# Crystals of four elements: band gap, effective electron mass and effective hole mass

Here are 13 crystals of four elements, with their band gap, effective electron mass and effective hole mass as calculated with r2SCAN+D3(BJ) using VASP 6.6.1. No calculation was needed for the mean atomic mass, which the formula determines.

\begin{tabular}{lrrrr}
\hline
crystal & band gap (eV) & electron mass (mₑ) & hole mass (mₑ) & mean atomic mass (u) \\
\hline
FeSn2C6N6 (P-3) & 3.8 & 1.819 & 2.48 & 30.0 \\
Ga7InSe7S (P3m1) & 1.3 & 0.161 & 0.35 & 74.2 \\
Mg2SiPbP4 (I-4) & 1.1 & 0.352 & 0.35 & 51.0 \\
AlGePS (P3m1) & 1.1 & 0.488 & 0.45 & 40.7 \\
ZnCdSn2O4 (Imm2) & 1.0 & 2.472 & 0.62 & 59.9 \\
PtSnSe2S2 (P2/m) & 0.9 & 0.569 & 0.53 & 89.3 \\
GaSb3Te2S4 (Cm) & 0.8 & 0.348 & 0.76 & 81.8 \\
BiSbTeSe2 (P2/m) & 0.7 & 0.145 & 0.31 & 123.3 \\
WMo3Se4S4 (P3m1) & 0.6 & 0.588 & 0.95 & 76.3 \\
Zr2Hf3Se7S3 (P3m1) & 0.6 & 0.546 & 0.30 & 91.1 \\
Cu2WP2Cl2 (Fmm2) & 0.4 & 1.200 & 0.80 & 63.4 \\
Al2B2P3N (Fmm2) & 0.3 & 0.360 & 0.39 & 22.8 \\
NbCuSe2O7 (Cmcm) & 0.3 & 1.169 & 2.48 & 38.8 \\
\hline
\end{tabular}

As a rule, effective hole mass and effective electron mass rise together in this table. The tendency has exceptions, among them GaSb3Te2S4 and Zr2Hf3Se7S3. Although the effective hole mass of GaSb3Te2S4 is larger, at 0.76 mₑ against 0.30 mₑ, its effective electron mass is smaller: 0.348 mₑ against 0.546 mₑ. The comparison of WMo3Se4S4 with ZnCdSn2O4 runs against the trend as well. Although WMo3Se4S4 has the larger effective hole mass (0.95 mₑ versus 0.62 mₑ), the effective electron mass of WMo3Se4S4, at 0.588 mₑ, is smaller than the 2.472 mₑ found for ZnCdSn2O4.